A table of 8 films that contain nitrogen is given below, with the electron affinity, minimum direct gap and ionisation energy of each. These quantities were computed with PBE0@PBE, and GPAW was used for the calculations. The crystal structures used here had been relaxed beforehand with a different method, PBEsol.

```
crystal              crystal structure                    film  electron affinity (eV)  minimum direct gap (eV)  ionisation energy (eV)
MgGeN2(010)                     Pna2_1                  16.6 Å                     2.5                    4.268                   6.785
GaInN2(010)                         Cm                   5.0 Å                     4.2                    2.360                   6.549
NbNO(001)                       P2_1/c                   7.6 Å                     4.2                    3.711                   7.878
InAlN2(11-20)                     P3m1                   6.6 Å                     3.7                    2.873                   6.577
AlN(001)                     rock salt                  10.1 Å                     0.9                    5.137                   5.995
Al2Ga5In3N10(11-20)                  –  8 Å, Al at the surface                     3.9                    2.854                   6.730
AlBN2(100)                      Pmn2_1                   4.2 Å                     2.2                    4.331                   6.489
AlGaB2N4(11-20)                   P3m1                   5.7 Å                     2.3                    4.052                   6.311
```

A larger minimum direct gap mostly goes with a smaller electron affinity in this table, but not in every case. The trend does not hold everywhere. Compared with Al2Ga5In3N10(11-20), NbNO(001) has a larger minimum direct gap (3.711 eV against 2.854 eV), but its electron affinity is larger (4.2 eV against 3.9 eV).